**The volume per atom and density of some crystals of space group Cmmm that contain germanium**

Below are 14 crystals of space group Cmmm that contain germanium. Their volume per atom and density come from calculations with PBE in VASP. Unlike the other columns, the mean atomic mass is not calculated. It is taken from the formula.

\begin{tabular}{lrrr}
\hline
crystal & volume per atom (Å³) & density (g/cm³) & mean atomic mass (u) \\
\hline
PdGe & 16.43 & 9.05 & 90 \\
GeSn5 & 26.55 & 6.94 & 111 \\
PtSi4Ge & 16.89 & 6.23 & 63 \\
Ge2Sb2S & 24.46 & 5.71 & 84 \\
SiGe3 & 18.49 & 5.52 & 61 \\
Ge2N & 18.32 & 4.81 & 53 \\
Ge2F3 & 15.38 & 4.37 & 40 \\
Si2Ge & 16.48 & 4.33 & 43 \\
Si3Ge & 16.08 & 4.05 & 39 \\
LiGeN & 13.16 & 3.94 & 31 \\
Si5Ge & 15.43 & 3.82 & 36 \\
Si6Ge & 16.45 & 3.48 & 34 \\
Na3YbGeSe & 35.87 & 3.04 & 66 \\
GeCl2 & 28.42 & 2.79 & 48 \\
\hline
\end{tabular}

The largest volume per atom belongs to Na3YbGeSe, with 35.87 Å³. The smallest volume per atom belongs to LiGeN, with 13.16 Å³. The volume per atom and the mean atomic mass tend to rise together. A crystal with a larger volume per atom usually has a higher mean atomic mass too. GeCl2 and PdGe go against this trend. The volume per atom of GeCl2 is larger (28.42 Å³ against 16.43 Å³). But its mean atomic mass is lower (48 u against 90 u).